## Computed density and volume per atom for a set of crystals that contain copper

What follows is a table of density and volume per atom for 15 crystals that contain copper, computed with UPET at the PET-MAD-S 1.6+D3(BJ) level. Unlike the other columns, the mean atomic mass is not calculated in these runs. It is derived from the formula alone.

| crystal | structure | mean atomic mass (u) | density (g/cm³) | volume per atom (Å³) |
|---|---|---|---|---|
| AlCuSeS | Cc | 50.39 | 4.3 | 19.55 |
| CuBSe2 | I-42d | 58.07 | 5.8 | 16.63 |
| Cu2ZnSnS4 | I-4 | 54.93 | 4.7 | 19.53 |
| CsNa2CuSe2 | P4mm | 66.73 | 3.7 | 30.04 |
| GaCuO2 | P6_3/mmc | 41.32 | 6.4 | 10.79 |
| Al2CuAgSe4 | I-4 | 67.66 | 5.0 | 22.66 |
| CuAgBrCl | P3m1 | 71.69 | 5.0 | 23.79 |
| Cu5Ag3O4 | Cm | 58.78 | 6.9 | 14.12 |
| In2Cu2SeS3 | C2 | 66.49 | 5.1 | 21.62 |
| CuAuIBr | P3m1 | 116.83 | 7.5 | 25.93 |
| ZnCu2SnSe3S | P1 | 72.52 | 5.5 | 21.89 |
| Li2CuSb | F-43m | 49.80 | 5.5 | 14.96 |
| ScCuS2 | I-42d | 43.16 | 3.5 | 20.47 |
| Ga2CuAgSe4 | I-4 | 78.34 | 5.7 | 22.93 |
| Cu2HgSnTe4 | Fmm2 | 119.60 | 6.7 | 29.83 |

Looking at the volume per atom and the mean atomic mass side by side, the two tend to increase together: a larger volume per atom mostly comes with a higher mean atomic mass. One departure from this trend is ScCuS2: its volume per atom of 20.47 Å³ is larger than that of Cu5Ag3O4 (14.12 Å³), yet its mean atomic mass, 43.16 u, is lower than the 58.78 u of Cu5Ag3O4.